**Calculated formation energy, net spin moment per atom and degree of spin polarisation near the Fermi level for crystals that contain boron**

For 11 crystals that contain boron, the table gives the formation energy, net spin moment per atom and degree of spin polarisation near the Fermi level as calculated with PBEsol in the unnamed code.

```
crystal    structure  formation energy (eV/atom)  net moment per atom (μB)  degree of spin polarisation (%)
TiMn2B6         R-3m                     −0.5456                      0.35                             0.04
MnCoB2P2          Pm                     −0.1588                      0.12                             1.97
NbMnB           Fmmm                     −0.2615                      0.28                             5.15
ScMnBC          P4mm                     −0.2096                      0.31                            15.27
CoNiB           Ima2                     −0.2982                      0.12                            27.56
Fe2CoNiB2       Fmm2                     −0.3156                      0.73                            29.32
TaMnB2          Amm2                     −0.6082                      0.41                            35.37
NbMnB2          Amm2                     −0.5840                      0.41                            36.90
CoPtB           Ima2                     −0.1164                      0.22                            37.82
CoPdB           Ima2                     −0.0841                      0.24                            43.76
ScFeBC          P4mm                     −0.2498                      0.37                            49.76
```

A larger net spin moment per atom mostly goes with a lower formation energy in this table. Against this tendency, ScMnBC has a larger net spin moment per atom than CoNiB (0.31 μB against 0.12 μB) and still a higher formation energy (−0.2096 eV/atom against −0.2982 eV/atom).

Another case to look at is CoPdB compared with MnCoB2P2. Although CoPdB has the larger net spin moment per atom of the two, at 0.24 μB against 0.12 μB, its formation energy is higher: −0.0841 eV/atom for CoPdB, −0.1588 eV/atom for MnCoB2P2. The series CoNiB 0.12 μB, CoPdB 0.24 μB, CoPtB 0.22 μB replaces one element by the next in its group, yet the net spin moment per atom rises at some steps and falls at others.